# Calculated band gaps of crystals of two elements

The table lists the band gaps of 6 crystals of two elements, calculated with HSE03 in the unnamed code. Prior to these calculations, the crystal structures were relaxed with r2SCAN+rVV10. Values of the mean atomic mass were obtained from the formula, not from the calculations.

```json
[
  {"crystal": "PbBr2", "structure": "P3m1", "mean atomic mass (u)": 122, "band gap (eV)": 3.2},
  {"crystal": "PbI2", "structure": "P3m1", "mean atomic mass (u)": 154, "band gap (eV)": 2.8},
  {"crystal": "SnO", "structure": "Pmn2_1", "mean atomic mass (u)": 67, "band gap (eV)": 1.9},
  {"crystal": "MoTe2", "structure": "P6_3/mmc", "mean atomic mass (u)": 117, "band gap (eV)": 1.0},
  {"crystal": "VTe2", "structure": "P6_3/mmc", "mean atomic mass (u)": 102, "band gap (eV)": 0.2},
  {"crystal": "ReTe2", "structure": "P6_3/mmc", "mean atomic mass (u)": 147, "band gap (eV)": 0.0}
]
```

Sorting the crystals by band gap does not produce any clear ordering in mean atomic mass. With 3.2 eV, the band gap of PbBr2 is the largest in the set. With 0.0 eV, that of ReTe2 is the smallest.